This table holds calculated minimum direct gaps for 15 crystals that contain titanium. The calculations used r2SCANh and were run in the unnamed code. The crystal structures were relaxed beforehand with PBEsol. The mean atomic mass is not a calculated result. It follows from the formula.

```
crystal             mean atomic mass (u)  minimum direct gap (eV)
Sr2TiSnO6 (I4/m)                    43.8                      4.4
HfTiPb2O6 (Pmm2)                    73.7                      3.5
ZrTiPb2O6 (Pmm2)                    64.9                      3.5
Sr2TiSnO6 (P4/mmm)                  43.8                      3.6
TiO2 (rutile)                       26.6                      3.1
BaCaTi2O6 (I-42m)                   36.9                      3.2
TiO2 (C2/c)                         26.6                      5.0
TiO2 (P3_221)                       26.6                      4.9
BaCaTi2O6 (P4/mmm)                  36.9                      3.2
TiO2 (P4_2/mnm)                     26.6                      3.1
Ca2TiSnO6 (P4/mmm)                  34.3                      3.8
Ba2HfTiO6 (Amm2)                    59.7                      4.4
Ba2TiSnO6 (Amm2)                    53.7                      4.2
TiO2 (Pbcn)                         26.6                      3.9
TiO2 (I4_1/amd)                     26.6                      3.7
```

Knowing the mean atomic mass of a crystal here says little about its minimum direct gap.